Crystals that contain tin: band gap and effective electron mass

Here are band gap and effective electron mass for 20 crystals that contain tin. All values come from PBE+D3(BJ) calculations run in GPAW.

| crystal | band gap (eV) | electron mass (mₑ) |
|---|---|---|
| HfSnF8 (P2) | 4.1 | 0.843 |
| Ca2SnPbF8 (P4mm) | 3.3 | 0.661 |
| SnO (Pmn2_1) | 1.3 | 0.317 |
| SnS2 (P6_3mc) | 1.1 | 0.366 |
| GeSn3S8 (I-42m) | 0.9 | 0.188 |
| CdSnO2 (Cm) | 0.9 | 0.175 |
| ZrSn2S6 (P-3m1) | 0.9 | 0.642 |
| Sn3Se2S4 (P3m1) | 0.8 | 0.340 |
| ZnSn2O3 (Cmm2) | 0.7 | 0.496 |
| Sn3Se4S2 (R3) | 0.6 | 0.294 |
| SnPF (P3m1) | 0.5 | 0.566 |
| ZrSn3S8 (P-3m1) | 0.5 | 0.654 |
| GeSn3Se4S4 (P3m1) | 0.5 | 0.452 |
| Sn3Se5S (R3) | 0.5 | 0.280 |
| Pt2Sn2SeS7 (P3m1) | 0.5 | 0.386 |
| Hf2Sn3Se5S5 (P3m1) | 0.5 | 0.467 |
| SnSe2 (CdI2 type) | 0.3 | 0.259 |
| ZrSnSe2S2 (P-3m1) | 0.3 | 0.460 |
| ZrSn3Se2S6 (C2/m) | 0.3 | 0.534 |
| Hf2TiSnS8 (Cm) | 0.3 | 0.529 |

Of all crystals in the table, HfSnF8 has the largest effective electron mass (0.843 mₑ) and CdSnO2 the smallest effective electron mass (0.175 mₑ). We see no clear connection between band gap and effective electron mass for these crystals. Mean effective electron mass: 0.690 mₑ for the 3 crystals that contain fluorine, 0.402 mₑ for all others. Calculated band gaps with PBE+D3(BJ) are, as a rule, smaller than what is measured. Keep in mind that these calculations say nothing about whether every crystal here can actually be made. Some exist only on paper.